# Crystals of three elements: minimum optical phonon frequency and volume per atom

The rows hold 8 crystals of three elements. Their minimum optical phonon frequency and volume per atom are calculated values, obtained with PW91 in VASP.

<table>
<tr><th>crystal</th><th>min. optical phonon at Γ (cm⁻¹)</th><th>volume per atom (Å³)</th></tr>
<tr><td>KTl2Bi (Heusler)</td><td>54.6</td><td>33.98</td></tr>
<tr><td>SnPb2Se3 (P-3m1)</td><td>14.4</td><td>29.18</td></tr>
<tr><td>ZnCdSe2 (P-4m2)</td><td>51.6</td><td>26.58</td></tr>
<tr><td>CdHgS2 (P-4m2)</td><td>34.6</td><td>26.55</td></tr>
<tr><td>KNaO (half-Heusler)</td><td>157.0</td><td>18.89</td></tr>
<tr><td>ScAlN2 (P4/mmm)</td><td>137.6</td><td>10.19</td></tr>
<tr><td>MgGeN2 (R-3m)</td><td>202.2</td><td>9.72</td></tr>
<tr><td>ScAl3N4 (Pm-3m)</td><td>248.9</td><td>9.38</td></tr>
</table>

ScAl3N4 has the highest minimum optical phonon frequency in the table, 248.9 cm⁻¹. SnPb2Se3 has the lowest minimum optical phonon frequency, 14.4 cm⁻¹. Sort the rows by volume per atom, and the minimum optical phonon frequency mostly falls. KTl2Bi and CdHgS2 go against this. KTl2Bi has the larger volume per atom (33.98 Å³ against 26.55 Å³) but the higher minimum optical phonon frequency (54.6 cm⁻¹ against 34.6 cm⁻¹). Averaged over the 3 crystals that contain nitrogen, the minimum optical phonon frequency is 196.2 cm⁻¹. Over all other crystals it is 62.4 cm⁻¹.